# Table of lattice parameter c and density of states near the Fermi level for crystals of space group P-62m that contain germanium

This table records the lattice parameter c and density of states near the Fermi level calculated for 6 crystals of space group P-62m that contain germanium. GPAW 26.7.0 was used with PBEsol throughout. Unlike the other columns, the mean atomic mass followed directly from the chemical formula.

| crystal | mean atomic mass (u) | c (Å) | DOS within 0.2 eV of the Fermi level (states/eV per atom) |
|---|---|---|---|
| Pt2Ge | 154 | 3.440 | 0.22 |
| Ti3Co3SiGe2 | 55 | 3.665 | 0.83 |
| Hf3Co3SiGe2 | 98 | 3.792 | 0.69 |
| Zr3Co3SiGe2 | 69 | 3.810 | 0.75 |
| Ti3Ir3Si2Ge | 94 | 3.859 | 0.67 |
| CaAgGe | 74 | 4.402 | 0.49 |

The calculated density of states near the Fermi level was highest for Ti3Co3SiGe2 (0.83 states/eV per atom) and lowest for Pt2Ge (0.22 states/eV per atom). Where the mean atomic mass was higher, the density of states near the Fermi level was usually lower. One counterexample was Hf3Co3SiGe2, whose mean atomic mass of 98 u was higher than that of CaAgGe, at 74 u. Its density of states near the Fermi level, 0.69 states/eV per atom, was nevertheless higher than the 0.49 states/eV per atom found for CaAgGe. The 3 crystals that contain cobalt had a mean density of states near the Fermi level of 0.76 states/eV per atom, the others one of 0.46 states/eV per atom. The series Ti3Co3SiGe2 0.83 states/eV per atom, Zr3Co3SiGe2 0.75 states/eV per atom, Hf3Co3SiGe2 0.69 states/eV per atom differed in one element only, taken from successive rows of one group. Each step down gave a lower density of states near the Fermi level.